# Density of states near the Fermi level and mean nearest-neighbour distance of crystals of three elements

All density of states near the Fermi level and mean nearest-neighbour distance values in the following table come from revTPSS calculations in VASP. The table covers 13 crystals of three elements.

| crystal | structure | DOS within 0.2 eV of the Fermi level (states/eV per atom) | mean nearest-neighbour distance (Å) |
|---|---|---|---|
| Ga2SbP | R3m | 0.03 | 2.440 |
| Ta2VC3 | I4/mmm | 0.39 | 2.142 |
| ZrHfN2 | P4/mmm | 0.31 | 2.272 |
| LaZn3Si2 | P6/mmm | 0.43 | 2.646 |
| IrRu4W | Amm2 | 0.82 | 2.655 |
| Ni4Si3Ge | R3 | 0.34 | 2.356 |
| TaNb2N3 | P-6m2 | 0.09 | 2.231 |
| Ni4SiGe3 | Pm | 0.27 | 2.300 |
| ZnAgSb | half-Heusler | 0.30 | 2.739 |
| Fe3NiN | Pm-3m | 0.84 | 2.024 |
| ZrRu2N3 | I4/mmm | 0.48 | 2.103 |
| HfWSi | Ima2 | 0.50 | 2.590 |
| Li2InRh | F-43m | 0.35 | 2.697 |

The density of states near the Fermi level ranges from 0.03 states/eV per atom for Ga2SbP up to 0.84 states/eV per atom for Fe3NiN. Mean nearest-neighbour distance does not follow density of states near the Fermi level here in any way I can make out.